Crystals of space group C2/m: density and volume per atom

This table covers density and volume per atom for 18 crystals of space group C2/m. The numbers come from calculations. They were run in VASP with rev-vdW-DF2. The mean atomic mass is not a calculated result. It follows from the formula.

| crystal | density (g/cm³) | mean atomic mass (u) | volume per atom (Å³) |
|---|---|---|---|
| PdP6H12O4 | 2.0 | 16 | 13.1 |
| FeCl2 | 3.4 | 42 | 20.6 |
| CoPS3 | 3.6 | 37 | 17.3 |
| V2NiO6 | 3.9 | 29 | 12.0 |
| CoAsS3 | 4.2 | 46 | 18.2 |
| CoSbS3 | 4.6 | 55 | 19.8 |
| ZrHfBr4Cl2 | 4.8 | 83 | 28.7 |
| Zn2Si2Te3S3 | 5.0 | 67 | 21.9 |
| CoNiBr4 | 5.2 | 73 | 23.3 |
| CoBiS3 | 5.6 | 73 | 21.7 |
| ZrSn2Se6 | 5.7 | 89 | 26.1 |
| Ga4Te3Se3 | 6.1 | 90 | 24.4 |
| PbSnS2 | 6.4 | 98 | 25.5 |
| FePTe3 | 6.4 | 94 | 24.3 |
| Bi2Sb2Te5Se | 7.0 | 138 | 32.9 |
| CoAuSb4 | 9.0 | 124 | 22.8 |
| TaTe2 | 9.2 | 145 | 26.4 |
| W2Mo3 | 13.8 | 131 | 15.7 |

The mean atomic mass tends to follow the volume per atom. Crystals whose volume per atom is larger mostly have a mean atomic mass that is higher. Not every pair fits. CoNiBr4 has the larger volume per atom, 23.3 Å³ compared with 15.7 Å³ for W2Mo3. Its mean atomic mass, 73 u, is lower than the 131 u of W2Mo3.

Split the table into two groups. The 3 crystals that contain selenium have a mean volume per atom of 27.8 Å³. The rest average 20.8 Å³. Among these crystals, Bi2Sb2Te5Se has the largest volume per atom. V2NiO6 has the smallest one.